The band gaps shown below were not measured but calculated, with rev-vdW-DF2 in CP2K 2026.2, for 10 crystals that contain tellurium. It is important to know that the atomic positions and cell shapes came from an earlier relaxation with rVV10. The values of mean atomic mass are not outcomes of the calculations but follow from the formula of each crystal.

| crystal | mean atomic mass (u) | band gap (eV) |
|---|---|---|
| HfWTe2S2 (P3m1) | 114 | 0.000 |
| W2Te3Se (P3m1) | 138 | 0.418 |
| Ge3Sn3Te3SeS2 (Cm) | 92 | 0.522 |
| WMo3Te8 (P-6m2) | 124 | 0.700 |
| Cd3Sn3Te3SeS2 (Cm) | 102 | 0.000 |
| Sc2TeSe2 (R-3m) | 75 | 0.980 |
| GaGeSnSbTe5 (P3m1) | 113 | 0.000 |
| Ge4SnTe4Se (R3m) | 100 | 0.468 |
| GaSn2SbTe5 (P3m1) | 119 | 0.000 |
| Pb4TeSeSO (Pm) | 135 | 0.881 |

Sorting the table by mean atomic mass leaves the values of band gap in no recognisable order, so the two appear unrelated in this set. Two crystals can be alike in one property and quite different in another. Cd3Sn3Te3SeS2 and Ge4SnTe4Se have nearly the same mean atomic mass, 102 u and 100 u, but their band gap differs clearly, at 0.000 eV and 0.468 eV. If we separate the crystals that contain tin from the others, we find a mean band gap of 0.198 eV for these 5 and 0.596 eV for the remaining ones.